The table lists mean nearest-neighbour distance and formation energy for 9 crystals of three elements. All values were calculated with r2SCAN in the unnamed plane-wave code.

| crystal | mean nearest-neighbour distance (Å) | formation energy (eV/atom) |
|---|---|---|
| Ga5In3Sb8 (I-4m2) | 2.700 | −0.206 |
| Pd3TeO6 (R3) | 1.990 | −0.438 |
| CaGeO3 (R-3) | 1.961 | −2.453 |
| La4MgZn3 (Im-3m) | 3.293 | −0.255 |
| CsSe2O6 (Fd-3m) | 1.987 | −0.726 |
| Ge3Sn3P8 (P-6) | 2.368 | 0.097 |
| Al3InN4 (P3m1) | 1.911 | −1.152 |
| Sc3AlC (Pm-3m) | 2.438 | −0.742 |
| ZrNi4Cu (F-43m) | 2.479 | −0.341 |

The mean nearest-neighbour distance spans from 1.911 Å for Al3InN4 to 3.293 Å for La4MgZn3. The formation energy and the mean nearest-neighbour distance tend to rise together. Crystals with a higher formation energy mostly have a larger mean nearest-neighbour distance. Not every pair fits. For Pd3TeO6, the formation energy is −0.438 eV/atom, higher than the −0.742 eV/atom of Sc3AlC. Its mean nearest-neighbour distance of 1.990 Å is smaller than the 2.438 Å of Sc3AlC.